**Substitution energy and maximum gap near the Fermi level for a set of point defects in crystals that contain silicon**

The substitution energy and maximum gap near the Fermi level of 10 point defects in crystals that contain silicon were calculated with the unnamed plane-wave code at the PBEsol level and are collected in the table.

| crystal | crystal structure | defect | substitution energy (eV) | max. gap near the Fermi level (eV) |
|---|---|---|---|---|
| La2Si2O7 | P2_1/m | N-doped, cell of 44 atoms | 5.6 | 3.620 |
| SiGeN2O | P2_1 | Al-doped, cell of 30 atoms | 2.0 | 3.565 |
| SiO2 | P4_2/mnm | Se-doped, cell of 24 atoms | 8.5 | 3.091 |
| SiN2 | Pa-3 | Co-doped, cell of 48 atoms | 3.2 | 2.252 |
| Si2Ge3SnN8 | R3m | Al-doped, cell of 28 atoms | 1.0 | 1.985 |
| CdSiP2 | I-42d | Te-doped, cell of 32 atoms | 1.4 | 1.065 |
| HfSiC2 | P3m1 | Al-doped, cell of 72 atoms | 1.1 | 1.033 |
| ZnGa2SiAs4 | I-42m | In-doped, cell of 40 atoms | 0.4 | 0.734 |
| SiC | P6_3mc | Cr-doped, cell of 48 atoms | 2.9 | 0.678 |
| Si3Ge4Sn | I2_12_12_1 | B-doped, cell of 32 atoms | 0.8 | 0.229 |

At the top end, Se-doped SiO2 reaches a substitution energy of 8.5 eV, and at the bottom end In-doped ZnGa2SiAs4 has 0.4 eV. The maximum gap near the Fermi level generally follows the substitution energy: where one is higher, the other is usually larger.

Compare Cr-doped SiC and Al-doped Si2Ge3SnN8: 2.9 eV against 1.0 eV for the substitution energy, but 0.678 eV against 1.985 eV for the maximum gap near the Fermi level, so the maximum gap near the Fermi level of Cr-doped SiC is smaller despite its higher substitution energy. Likewise, Co-doped SiN2 has a higher substitution energy than Al-doped SiGeN2O (3.2 eV and 2.0 eV respectively), although the maximum gap near the Fermi level of Co-doped SiN2, 2.252 eV, is smaller than that of Al-doped SiGeN2O, 3.565 eV. Of the crystals listed, 3 contain oxygen. Their mean substitution energy is 5.4 eV, compared with 1.5 eV for the rest. Each defect is neutral, and its energy assumes atoms are exchanged with the pure elements.